Sheets that contain tellurium: density of states near the Fermi level and work function

The table lists the density of states near the Fermi level and work function of 10 sheets that contain tellurium. All values were calculated with LDA in GPAW. The atomic positions and cells were relaxed with r2SCAN+D3(BJ) before this step.

\begin{tabular}{lrrr}
\hline
crystal & form & DOS within 0.2 eV of the Fermi level (states/eV per atom) & work function (eV) \\
\hline
PtTe & single layer & 0.560 & 4.779 \\
HfTaTe2S2 & 3 layers & 0.508 & 4.898 \\
In2Te3 & single layer & 0.488 & 5.628 \\
SnTeS & 2 layers & 0.349 & 5.023 \\
CuTe & single layer & 0.343 & 4.798 \\
TaPtTe5 & 2 layers & 0.265 & 4.922 \\
Hf2Te3S & 2 layers & 0.205 & 5.029 \\
Zr2Te3Se & 2 layers & 0.203 & 5.192 \\
WMoTe4 & single layer & 0.176 & 4.752 \\
Ga2GePbTe2 & single layer & 0.042 & 4.390 \\
\hline
\end{tabular}

The density of states near the Fermi level does not predict the work function here. No clear tendency is visible. PtTe has the highest density of states near the Fermi level in the table, 0.560 states/eV per atom. Ga2GePbTe2 has the lowest density of states near the Fermi level, 0.042 states/eV per atom.